This table lists the mean nearest-neighbour distance, estimated Vickers hardness and formation energy of 6 crystals that contain gallium, calculated with PET-OMat-S in UPET.

| crystal | mean nearest-neighbour distance (Å) | estimated Vickers hardness (GPa) | formation energy (eV/atom) |
|---|---|---|---|
| AlGa3Sb2As2 (Fmm2) | 2.560 | 5.01 | −0.2273 |
| GaIn2AsP2 (Cm) | 2.499 | 4.85 | −0.2465 |
| GaIn4As3P2 (Imm2) | 2.541 | 4.55 | −0.2491 |
| AlGaPN (Pm) | 2.060 | 8.54 | −0.4600 |
| Al3Ga2InP6 (P3m1) | 2.400 | 6.52 | −0.4711 |
| Al8GaInP10 (Pm) | 2.387 | 6.87 | −0.5599 |

On the whole, a larger mean nearest-neighbour distance goes along with a lower estimated Vickers hardness in this table. Not every pair fits. The mean nearest-neighbour distance of AlGa3Sb2As2 is larger than that of GaIn2AsP2 (2.560 Å against 2.499 Å), and still the estimated Vickers hardness of AlGa3Sb2As2 is higher (5.01 GPa against 4.85 GPa). AlGaPN comes out on top for estimated Vickers hardness with 8.54 GPa, while GaIn4As3P2 sits at the bottom with 4.55 GPa. On average, the estimated Vickers hardness is 4.80 GPa for the 3 crystals that contain arsenic and 7.31 GPa for the rest.